Point defects in crystals that contain palladium: calculated change in volume per atom and distance to the site's neighbours

In the table that follows, each of 11 point defects in crystals that contain palladium is listed with its change in volume per atom and distance to the site's neighbours, as calculated in LAMMPS with EAM.

| crystal | crystal structure | defect | change in volume (%) | mean distance to neighbours (Å) |
|---|---|---|---|---|
| Ni5Pd2Pt | P4/mmm | 25% Fe | -2.36 | 2.5377 |
| Fe3CoNiPd | Amm2 | 16.7% Pt | -0.73 | 2.5715 |
| Ni5Pd3 | Pm | 16.7% Co | -2.25 | 2.6249 |
| Ni2Pd | Immm | 25% Pt | 3.58 | 2.6317 |
| Co4Pd3 | C2/m | 6.67% Cu | -0.68 | 2.6404 |
| Cu3Pd | Cu3Au type | Ag-doped, cell of 32 atoms | 0.87 | 2.6505 |
| FeCo3Pd2 | P3m1 | 25% Cu | 0.18 | 2.6639 |
| PdPt2 | I4/mmm | Ni-doped, cell of 27 atoms | -1.07 | 2.7199 |
| Ni4PdPt2 | R3m | 25% Al | 5.40 | 2.7338 |
| Pd2Pt | P-3m1 | 25% Pb | 7.75 | 2.8622 |
| Ti2Pd3 | Cmcm | 16.7% Ag | 1.42 | 2.8786 |

The distance to the site's neighbours is largest for Ti2Pd3 with 16.7% Ag, at 2.8786 Å, and smallest for Ni5Pd2Pt with 25% Fe, at 2.5377 Å. Broadly speaking, the crystals with a larger change in volume per atom are also those with a larger distance to the site's neighbours, though the link is a tendency rather than a rule. Ni2Pd with 25% Pt and Ni-doped PdPt2 go against this tendency. Ni2Pd with 25% Pt has the larger change in volume per atom (3.58 % against -1.07 %), yet its distance to the site's neighbours is smaller: 2.6317 Å against 2.7199 Å. Once more the tendency fails for Ni4PdPt2 with 25% Al and Ti2Pd3 with 16.7% Ag. Of the two, Ni4PdPt2 with 25% Al shows the larger change in volume per atom, 5.40 % against 1.42 %, but Ni4PdPt2 with 25% Al's distance to the site's neighbours of 2.7338 Å is smaller than the value of 2.8786 Å obtained for Ti2Pd3 with 16.7% Ag.